Below, 16 crystals of the CsCl type are listed together with their lattice parameter a, formation energy and density, which were obtained from SevenNet-0 calculations in SevenNet 0.13.0. The mean atomic mass is included for reference and follows from the formula rather than from the calculations.

\begin{tabular}{lrrrr}
\hline
crystal & mean atomic mass (u) & a (Å) & formation energy (eV/atom) & density (g/cm³) \\
\hline
TaRu & 141.01 & 3.1811 & -0.35 & 14.55 \\
TaMo & 138.45 & 3.2352 & -0.30 & 13.58 \\
GaIr & 130.97 & 3.0650 & -0.41 & 15.11 \\
TiAu & 122.42 & 3.2761 & -0.39 & 11.56 \\
MgAu & 110.64 & 3.3072 & -0.62 & 10.16 \\
ZrRh & 97.07 & 3.3054 & -0.74 & 8.93 \\
RuGe & 86.85 & 3.0612 & -0.22 & 10.05 \\
NiAg & 83.28 & 3.0361 & 0.31 & 9.88 \\
MnRh & 78.92 & 3.0418 & -0.20 & 9.31 \\
ZrNi & 74.96 & 3.2157 & -0.34 & 7.49 \\
AlPd & 66.70 & 3.0794 & -0.89 & 7.59 \\
NiCu & 61.12 & 2.8305 & 0.05 & 8.95 \\
FeNi & 57.27 & 2.8470 & 0.03 & 8.24 \\
AlGa & 48.35 & 3.2773 & 0.07 & 4.56 \\
AlCu & 45.26 & 2.9856 & -0.19 & 5.65 \\
LiNi & 32.82 & 2.7791 & 0.09 & 5.08 \\
\hline
\end{tabular}

Where the density is higher, the mean atomic mass is mostly higher too. One exception is given by NiAg, whose density (9.88 g/cm³) is higher than that of ZrRh (8.93 g/cm³) while its mean atomic mass (83.28 u) is lower than that of ZrRh (97.07 u). Although the atoms of ZrRh are heavier on average, its density is lower than that of NiAg. The reason is that more room is taken up per atom in ZrRh, 18.058 Å³ compared with 13.993 Å³, and density is given by the mean atomic mass over the volume per atom. NiCu and ZrNi also depart from the tendency. Although a higher density is obtained for NiCu (8.95 g/cm³, compared with 7.49 g/cm³ for ZrNi), its mean atomic mass of 61.12 u is lower than the 74.96 u found for ZrNi. The lower density of ZrNi compared with NiCu is accounted for by its volume per atom of 16.627 Å³, against 11.339 Å³. As density is mean atomic mass over volume per atom, this difference in volume more than offsets the heavier atoms of ZrNi. The density ranges from 4.56 g/cm³ for AlGa to 15.11 g/cm³ for GaIr. Averaged over the 3 crystals that contain aluminium, the density is 5.93 g/cm³, while the remaining crystals average 10.22 g/cm³.